# Calculated values of maximum atomic spin moment and change in volume per atom for point defects in crystals that contain chlorine

The following table contains the calculated maximum atomic spin moment and change in volume per atom for 11 point defects in crystals that contain chlorine. All values were obtained with PBEsol in VASP.

```
crystal     crystal structure                                              defect  max. spin moment of an atom (μB)  change in volume (%)
CsClO3                 P2_1/m                                              25% Se                              0.20                 0.495
Sc2BiClO4              P4/mmm                                             6.25% P                              0.26                 4.542
SrClF                  P4/nmm                           S-doped, cell of 24 atoms                              0.48                 0.654
BaClF                  P4/nmm                          Se-doped, cell of 24 atoms                              0.48                 1.359
K2NaCl3                 P-3m1  8.33% Se, +1.5% biaxial strain in the (0001) plane                              0.49                 1.764
CsRbSCl6                F-43m                           V-doped, cell of 36 atoms                              1.00                −0.146
AgCl                rock salt                          Ni-doped, cell of 32 atoms                              1.03                −0.945
Rb2ZnNiCl6              P-3m1                           K-doped, cell of 30 atoms                              1.42                −0.594
K2MoCl6                 Fm-3m                           W-doped, cell of 36 atoms                              1.78                 0.438
NaCoCl3                  Cmcm                          Ca-doped, cell of 30 atoms                              2.39                −0.381
Cs2MnCl4               I4/mmm                          Cu-doped, cell of 28 atoms                              4.32                −0.457
```

When the crystals were compared pairwise, the one with the larger change in volume per atom usually had the smaller maximum atomic spin moment. For K2NaCl3 with 8.33% Se and CsClO3 with 25% Se, the relation was reversed: K2NaCl3 with 8.33% Se had the larger change in volume per atom (1.764 %, compared with 0.495 %), yet its maximum atomic spin moment (0.49 μB) was larger than that of CsClO3 with 25% Se (0.20 μB). Ca-doped NaCoCl3 and Ni-doped AgCl were also an exception: Ca-doped NaCoCl3 had the larger change in volume per atom (−0.381 % against −0.945 %), yet its maximum atomic spin moment was larger than that of Ni-doped AgCl (2.39 μB against 1.03 μB). The change in volume per atom ranged from −0.945 % for Ni-doped AgCl to 4.542 % for Sc2BiClO4 with 6.25% P.